12 crystals of space group P4/mmm, volume per atom, density and formation energy. All values calculated with PBE+D3(BJ) in CP2K 2026.2.

| crystal | volume per atom (Å³) | density (g/cm³) | formation energy (eV/atom) |
|---|---|---|---|
| LiGaO2 | 8.519 | 5.295 | -1.903 |
| BaSrGe2O6 | 12.054 | 6.422 | -2.184 |
| Ag2ClF | 18.090 | 6.200 | -0.679 |
| GaSb | 23.748 | 6.694 | 0.119 |
| KLiBr2 | 25.899 | 3.299 | -1.707 |
| CsRbCl2 | 33.390 | 3.596 | -2.081 |
| NaLaBiI | 34.810 | 5.936 | -1.192 |
| CsRbBr2 | 37.945 | 4.138 | -1.967 |
| Cs6IBrO2 | 40.474 | 4.251 | -1.360 |
| CsRbI2 | 45.557 | 4.303 | -1.792 |
| CsK2Na | 68.844 | 1.412 | 0.029 |
| CsK3 | 78.839 | 1.317 | 0.010 |

Density ranges from 1.317 g/cm³ for CsK3 to 6.694 g/cm³ for GaSb. The table shows a tendency toward a lower density in crystals with a larger volume per atom.

Compare CsRbI2 and KLiBr2: volume per atom 45.557 Å³ against 25.899 Å³, density 4.303 g/cm³ against 3.299 g/cm³. Here the larger volume per atom comes with a density that is higher. Higher average atomic mass makes CsRbI2 denser than KLiBr2: 118.04 u against 51.46 u. This outweighs the larger volume per atom of CsRbI2, since density is mean atomic mass over volume per atom. Down one group, with the other element fixed, the density increases step by step: CsRbCl2 3.596 g/cm³, CsRbBr2 4.138 g/cm³, CsRbI2 4.303 g/cm³.